Debye temperature, elastic constant C12 and elastic constant C11 for a set of crystals of two elements

The table below lists the Debye temperature, elastic constant C12 and elastic constant C11 of 12 crystals of two elements, calculated with MACE-MPA-0+D3(BJ) in MACE.

```
crystal    structure  elastic Debye temperature (K)  C12 (GPa)  C11 (GPa)
InP         wurtzite                         275.57      59.97        109
AlAs     zinc blende                         362.74      76.88        120
Lu2O3           R-3c                         402.08     142.20        302
AlP      zinc blende                         523.59      84.99        135
AlN      zinc blende                         913.48     165.52        301
ZnO      zinc blende                         390.18     125.55        163
MgSe        wurtzite                         251.77      43.72         74
CdSe     zinc blende                         154.72      40.26         51
Bi3Sb5           R3m                         123.75      23.51         63
AlSb     zinc blende                         265.06      50.66         84
GeO2          P3_121                         356.09      27.39         70
CdTe          P3_221                         175.92      30.60         64
```

Looking down the columns, the crystals with the higher elastic constant C11 usually also have the higher Debye temperature. Compare AlSb and GeO2: the elastic constant C11 is higher for AlSb (84 GPa, against 70 GPa), but the Debye temperature is lower (265.06 K, against 356.09 K). If you separate the 4 crystals that contain aluminium from the others, the mean Debye temperature comes to 516.22 K for them and 266.26 K for the rest.